Listed below are 7 crystals of space group C2/m that contain nickel with their minimum optical phonon frequency, maximum zone-centre phonon frequency without LO shift, Poisson's ratio and volume per atom, as obtained from EAM calculations in LAMMPS 22 Jul 2025.

| crystal | min. optical phonon at Γ (cm⁻¹) | max. phonon at Γ, no LO shift (cm⁻¹) | Poisson's ratio | volume per atom (Å³) |
|---|---|---|---|---|
| Co2NiPt3 | 67.66 | 252.91 | 0.37 | 12.825 |
| Fe3CoNi2 | 75.27 | 296.79 | 0.35 | 11.358 |
| Fe3Ni2Pd | 86.32 | 273.52 | 0.36 | 12.009 |
| Ni2PdPt | 103.55 | 263.65 | 0.37 | 12.838 |
| Al4Ni3 | 118.74 | 374.11 | 0.36 | 13.897 |
| Ni4Pd | 121.16 | 278.76 | 0.33 | 11.794 |
| Fe2Ni3 | 209.00 | 420.25 | 0.30 | 10.613 |

Crystals with a higher Poisson's ratio tend to have a larger volume per atom as well. Against this tendency, the volume per atom of Co2NiPt3 (12.825 Å³) is smaller than that of Al4Ni3 (13.897 Å³), even though the Poisson's ratio of Co2NiPt3 (0.37) is higher than that of Al4Ni3 (0.36).